We calculated formation energy, volume per atom and band gap on the k-point mesh for 17 crystals that contain oxygen. The runs used PBE+U in VASP. Results are in the table. A gap below 0.1 eV counts as zero.

```
crystal             formation energy (eV/atom)  volume per atom (Å³)  gap on the k-point mesh (eV)
Mn2NiCu3O6 (C2/m)                        -1.39                  11.6                          0.00
NiAs2O4 (P4_2/mbc)                       -1.55                  14.4                          2.78
KCrTlO3 (Cmcm)                           -1.66                  18.8                          1.02
CrAgS2O8 (C2/m)                          -1.79                  13.7                          1.91
K3MnSn2O7 (C2/c)                         -1.87                  19.6                          1.70
Li2CrNiO4 (Imma)                         -1.98                   8.9                          0.00
NdMn5Cu2O12 (Immm)                       -1.98                  10.5                          0.00
Mn2ReO6 (P4_2/mnm)                       -2.01                  11.3                          0.00
BaV4Cu3O12 (R-3)                         -2.04                  10.6                          0.00
Cs6TiCrO7 (Pc)                           -2.20                  24.8                          2.28
CsVMo2O8 (C2/m)                          -2.28                  20.1                          2.04
SrLaFe3O7 (Cmm2)                         -2.43                  15.2                          2.72
Sr4V6WO16 (I-43m)                        -2.63                  19.6                          1.11
Mg6MnCoO8 (P4/mmm)                       -2.70                   9.9                          0.93
La3ZrMn5O14 (P321)                       -2.75                  14.2                          0.00
Al3NiO6 (Pc)                             -2.79                   9.0                          0.00
La2TiCrO7 (Cmc2_1)                       -3.35                  12.6                          0.89
```

The trend is positive. Crystals whose volume per atom is larger usually show a larger band gap on the k-point mesh. La3ZrMn5O14 and Mg6MnCoO8 go against this. La3ZrMn5O14 has the larger volume per atom (14.2 Å³ against 9.9 Å³), yet its band gap on the k-point mesh is smaller: 0.00 eV against 0.93 eV.